Here 10 crystals that contain potassium are set side by side by their Poisson's ratio, bulk modulus and volume per atom. Every value was computed with LDA using SIESTA 5.4.2.

\begin{tabular}{lrrr}
\hline
crystal & Poisson's ratio & bulk modulus (GPa) & volume per atom (Å³) \\
\hline
KNbO3 (R3m) & 0.3308 & 179.61 & 12.5 \\
KAlO2 (Fd-3m) & 0.3473 & 101.13 & 15.5 \\
KZnF3 (cubic perovskite) & 0.2992 & 100.21 & 12.6 \\
KBa2BrO6 (Fm-3m) & 0.2823 & 97.47 & 14.3 \\
K2InAgCl6 (Fm-3m) & 0.4057 & 39.22 & 25.7 \\
K2BaS2 (P-3m1) & 0.2999 & 34.85 & 30.4 \\
KMgHBr2 (Pmmm) & 0.2589 & 34.28 & 21.9 \\
KLiSe (P4/nmm) & 0.2525 & 31.57 & 22.5 \\
KC (Immm) & 0.3574 & 27.37 & 24.1 \\
KNaSe (P4/nmm) & 0.3016 & 24.19 & 29.3 \\
\hline
\end{tabular}

Comparing the Poisson's ratio with the volume per atom reveals no obvious pattern among these crystals. The highest Poisson's ratio in the table belongs to K2InAgCl6, at 0.4057, while KLiSe sits at the other end with 0.2525. Although KZnF3 and KNaSe share almost the same Poisson's ratio, namely 0.2992 and 0.3016, they differ markedly in volume per atom, with 12.6 Å³ and 29.3 Å³.

LDA usually gives volumes slightly smaller than measured ones, and therefore densities that are slightly too high.